For 8 crystals of three elements, the Fermi velocity and density of states near the Fermi level given here were obtained from PBEsol calculations carried out with ABINIT. The crystal structures used here had been relaxed beforehand with PBE. The mean atomic mass is fixed by the formula of each crystal and is therefore not a calculated quantity.

| crystal | structure | mean atomic mass (u) | mean Fermi velocity (×10⁵ m/s) | DOS within 0.2 eV of the Fermi level (states/eV per atom) |
|---|---|---|---|---|
| ZnCuS2 | P-4m2 | 48.3 | 3.3 | 0.68 |
| Zr2CN | P4/mmm | 52.1 | 7.9 | 0.26 |
| NbAlCo2 | P4/mmm | 59.4 | 3.7 | 0.76 |
| InBiN2 | P4/mmm | 88.0 | 6.8 | 0.20 |
| ScHfRu2 | P4/mmm | 106.4 | 6.1 | 0.46 |
| ZnSnTe2 | P4/mmm | 109.8 | 7.1 | 0.60 |
| YHfRu2 | P4/mmm | 117.4 | 6.7 | 0.42 |
| NiRuBi2 | P-3m1 | 144.4 | 4.8 | 0.72 |

At one end of the range stands Zr2CN, whose Fermi velocity of 7.9 ×10⁵ m/s is the highest in the table, and at the other end ZnCuS2, with 3.3 ×10⁵ m/s. There is a general tendency for the density of states near the Fermi level to be lower in crystals whose Fermi velocity is higher. This is not without exceptions. ZnSnTe2, whose Fermi velocity of 7.1 ×10⁵ m/s is higher than that of YHfRu2 (6.7 ×10⁵ m/s), has a density of states near the Fermi level of 0.60 states/eV per atom, which is higher than the 0.42 states/eV per atom of YHfRu2.